# Calculated maximum shift of a host atom, defect formation energy and outward shift of the neighbours of antimony vacancies in crystals that contain tellurium

Listed below are the maximum shift of a host atom, defect formation energy and outward shift of the neighbours of 14 antimony vacancies in crystals that contain tellurium. All values were calculated at the PET-OMat-S+D3(BJ) level, with UPET 0.3.1 used throughout.

| crystal | crystal structure | defect | max. shift of a host atom (Å) | defect formation energy (eV) | mean outward shift of neighbours (Å) |
|---|---|---|---|---|---|
| NaSbTe2 | R-3m | Sb vacancy, cell of 27 atoms | 0.1 | 2.43 | -0.05 |
| BiSb3Te4Se2 | – | Sb vacancy (next to 3 Se and 3 Te), sheet, cell of 19 atoms | 0.3 | 2.14 | -0.06 |
| BiSb3Te4S2 | R3m | Sb vacancy (site 2 of 3), cell of 29 atoms | 0.2 | 1.86 | -0.12 |
| Sb4Te3Se2S | – | Sb vacancy (next to 2 S, 3 Se and 1 Te), sheet, cell of 19 atoms | 0.4 | 1.76 | 0.00 |
| BiSbTe2Se | R3m | Sb vacancy (site 1 of 2), cell of 29 atoms | 0.2 | 1.65 | -0.05 |
| Bi2Sb4Te7Se2 | Cm | Sb vacancy (site 3 of 4), cell of 29 atoms | 0.2 | 1.59 | -0.06 |
| Cd2Sb2Te5 | P-3m1 | Sb vacancy, cell of 35 atoms | 0.5 | 1.56 | -0.08 |
| Sb4Te5Se | R-3m | Sb vacancy (next to 3 Se and 3 Te), cell of 29 atoms | 0.2 | 1.51 | -0.04 |
| BiSb3Te3Se3 | Cm | Sb vacancy (next to 4 Se and 2 Te), cell of 29 atoms | 0.4 | 1.49 | 0.06 |
| Bi2Sb2Te5Se | R3m | Sb vacancy (next to 3 Se and 3 Te), cell of 29 atoms | 0.2 | 1.47 | 0.10 |
| BiSb3Te5Se | Cm | Sb vacancy (site 3 of 3), cell of 29 atoms | 0.2 | 1.42 | 0.01 |
| BiSbTe3 | R3m | Sb vacancy, cell of 34 atoms | 0.1 | 1.34 | -0.03 |
| Sb6Te8S | C2/m | Sb vacancy (next to 2 S and 4 Te), cell of 29 atoms | 0.3 | 1.22 | 0.07 |
| Bi2SbTe3 | P3m1 | Sb vacancy (site 2 of 2), cell of 35 atoms | 0.2 | 0.91 | 0.00 |

The outward shift of the neighbours ranges from -0.12 Å for the Sb vacancy in BiSb3Te4S2 to 0.10 Å for the Sb vacancy in Bi2Sb2Te5Se. Crystals with a higher defect formation energy tend to have a smaller outward shift of the neighbours. Not every pair fits. For the Sb vacancy in Bi2Sb2Te5Se the defect formation energy is 1.47 eV and the outward shift of the neighbours is 0.10 Å. For the Sb vacancy in Bi2SbTe3 they are 0.91 eV and 0.00 Å. The outward shift of the neighbours of the Sb vacancy in Bi2Sb2Te5Se is larger, although its defect formation energy is higher. For the Sb vacancy in NaSbTe2 relative to the Sb vacancy in Cd2Sb2Te5, too, the tendency is not observed. With 2.43 eV against 1.56 eV, the defect formation energy of the Sb vacancy in NaSbTe2 is higher, whereas its outward shift of the neighbours of -0.05 Å is larger than the value of -0.08 Å found for the Sb vacancy in Cd2Sb2Te5. The defect formation energy of the Sb vacancy in Sb4Te5Se, 1.51 eV, is close to that of the Sb vacancy in BiSb3Te3Se3, 1.49 eV. The outward shift of the neighbours, however, is -0.04 Å for the Sb vacancy in Sb4Te5Se and 0.06 Å for the Sb vacancy in BiSb3Te3Se3. The energies given are for neutral defects, with atoms taken from or given to the pure elements.